## Computed density and volume per atom for crystals that contain silicon

I've put the density and volume per atom of 11 crystals that contain silicon into the table below. The figures come from revPBE calculations run in VASP 6.6.1. The mean atomic mass follows from the formula alone and needs no calculation of this kind.

<table>
<tr><th>crystal</th><th>structure</th><th>density (g/cm³)</th><th>mean atomic mass (u)</th><th>volume per atom (Å³)</th></tr>
<tr><td>SiO2</td><td>P4_12_12</td><td>2.1</td><td>20.03</td><td>15.79</td></tr>
<tr><td>SiC</td><td>zinc blende</td><td>3.1</td><td>20.05</td><td>10.60</td></tr>
<tr><td>SiC</td><td>wurtzite</td><td>3.1</td><td>20.05</td><td>10.59</td></tr>
<tr><td>SiC</td><td>P6_3mc</td><td>3.1</td><td>20.05</td><td>10.59</td></tr>
<tr><td>Ni2Si</td><td>Pnma</td><td>7.2</td><td>48.49</td><td>11.23</td></tr>
<tr><td>MoSi2</td><td>I4/mmm</td><td>6.1</td><td>50.71</td><td>13.70</td></tr>
<tr><td>HfIn4SiO6</td><td>P1</td><td>5.0</td><td>63.49</td><td>21.15</td></tr>
<tr><td>CaSi2Sb2</td><td>P-3m1</td><td>4.4</td><td>67.95</td><td>25.84</td></tr>
<tr><td>SrAuSi3</td><td>I4mm</td><td>6.1</td><td>73.77</td><td>20.05</td></tr>
<tr><td>WSi2</td><td>I4/mmm</td><td>9.6</td><td>80.00</td><td>13.78</td></tr>
<tr><td>LaIrSi3</td><td>I4mm</td><td>7.5</td><td>83.08</td><td>18.46</td></tr>
</table>

The density is highest for WSi2, at 9.6 g/cm³, and lowest for SiO2, at 2.1 g/cm³. In most cases a higher density goes with a higher mean atomic mass, although there are exceptions. The trend breaks down for Ni2Si and CaSi2Sb2. Although Ni2Si has the higher density of the two (7.2 g/cm³ and 4.4 g/cm³), its mean atomic mass is lower than that of CaSi2Sb2 (48.49 u and 67.95 u). You might expect CaSi2Sb2 to be denser than Ni2Si, given its heavier atoms. It isn't, because they are spread out more (25.84 Å³ per atom against 11.23 Å³). Split the table into the 3 crystals that contain carbon and the rest, and the mean density is 3.1 g/cm³ in the first group and 6.0 g/cm³ in the second.